This entry collects 10 point defects in crystals that contain arsenic. For each one, the outward shift of the neighbours, maximum shift of a host atom and defect formation energy were calculated with r2SCAN, and the runs were done in VASP.

```
crystal,crystal structure,defect,mean outward shift of neighbours (Å),max. shift of a host atom (Å),defect formation energy (eV)
CaPd2As2,I4/mmm,"As-on-Ca antisite, cell of 25 atoms",-0.012,0.180,3.9
AlGaAsP,Pmm2,"Ga-on-As antisite, cell of 32 atoms",0.017,0.193,3.1
Ga7Sb2As4P,R3m,"As-on-Ga antisite (site 5 of 7), cell of 42 atoms",0.131,0.155,2.3
Ga3Sb2As,I-4m2,"Sb-on-Ga antisite (next to 4 Sb), cell of 30 atoms",0.264,0.265,2.3
Ga4In2As3P3,Cm,"As-on-In antisite (next to 2 As and 2 P), cell of 24 atoms",-0.011,0.225,1.9
In4AsPN2,I-42m,"As vacancy, cell of 31 atoms",-0.217,0.240,1.6
AlGaIn2SbAs3,Pm,"As-on-In antisite (next to 2 As and 2 Sb), cell of 32 atoms",-0.020,0.089,1.6
SrAgAs,P6_3/mmc,"As-on-Ag antisite, cell of 24 atoms",0.115,0.115,0.7
Ga8As7N,R3,"N-on-As antisite (site 2 of 3), cell of 32 atoms",-0.370,0.428,0.3
Pd2As,P-62m,"Pd vacancy (11-fold site), cell of 26 atoms",0.007,0.092,0.0
```

Knowing the maximum shift of a host atom of a crystal here tells you little about its outward shift of the neighbours, because the two do not track each other in any clear way. The largest maximum shift of a host atom in the table belongs to the N-on-As antisite in Ga8As7N, at 0.428 Å. At the other end, the As-on-In antisite in AlGaIn2SbAs3 has the smallest maximum shift of a host atom, at 0.089 Å. These are neutral defects. Any atom added or removed is taken from or given to the pure element.